Results for sheets that contain tin: layer spacing and band gap

This table collects calculated layer spacing and band gap for 15 sheets that contain tin, obtained with PBE+D3(BJ) in Quantum ESPRESSO.

| crystal | form | layer spacing (Å) | band gap (eV) |
|---|---|---|---|
| Na2SnH6O6 | 2 layers | 4.5599 | 3.7 |
| BaSnF4 | 2 layers | 10.9287 | 3.4 |
| SnO2 | parallel, O over a deeper O | 4.6496 | 2.3 |
| SnPbI4 | 3 layers | 6.9914 | 2.0 |
| SnS2 | parallel, S over Sn | 5.9421 | 1.3 |
| GeSn3S8 | 2 layers | 5.8063 | 1.1 |
| GeSnS4 | 2 layers | 5.7798 | 0.9 |
| SnPbO2 | 4 layers | 4.9072 | 0.8 |
| SnSe2 | parallel, Se over a deeper Se | 5.9592 | 0.6 |
| Sn2BrN | 2 layers | 10.9224 | 0.4 |
| SnTe2 | parallel, Te over Te | 7.3501 | 0.0 |
| GeSnSe4 | 2 layers | 5.9187 | 0.0 |
| Sn2Pb2Se3S3 | 2 layers | 9.0230 | 0.0 |
| Sn4Te3SeS4 | 2 layers | 6.1647 | 0.0 |
| CuSnO2 | 2 layers | 4.3588 | 0.0 |

The layer spacing ranges from 4.3588 Å for CuSnO2 to 10.9287 Å for BaSnF4. The layer spacing does not follow the band gap in any clear way here.